### Table of gap between filled and empty levels and defect formation energy for point defects in crystals that contain nitrogen

The table lists the gap between filled and empty levels and defect formation energy of 6 point defects in crystals that contain nitrogen, calculated with PBEsol in GPAW.

```
crystal	crystal structure	defect	gap between filled and empty levels (eV)	defect formation energy (eV)
Si3Ge3N8	Pm	Ge vacancy (site 3 of 3), cell of 27 atoms	0.00	9.49
AlIn5N6	R3	In vacancy (site 1 of 3), cell of 23 atoms	0.02	6.34
BC2N	Pmm2	B vacancy, cell of 31 atoms	0.00	5.72
HfGe2N4	R3m	Ge-on-Hf antisite (6-fold site), cell of 28 atoms	1.10	2.89
Si2N2O	Cmc2_1	H interstitial, cell of 41 atoms	2.85	2.45
AlBN2	P3m1	B-on-Al antisite, cell of 36 atoms	4.11	-0.17
```

Most crystals with a larger gap between filled and empty levels show a lower defect formation energy. The In vacancy in AlIn5N6 has a larger gap between filled and empty levels than the B vacancy in BC2N, 0.02 eV against 0.00 eV. Its defect formation energy is nevertheless higher, 6.34 eV against 5.72 eV.

The defects considered here are neutral. Defect energies are given for exchange of atoms with the pure elements.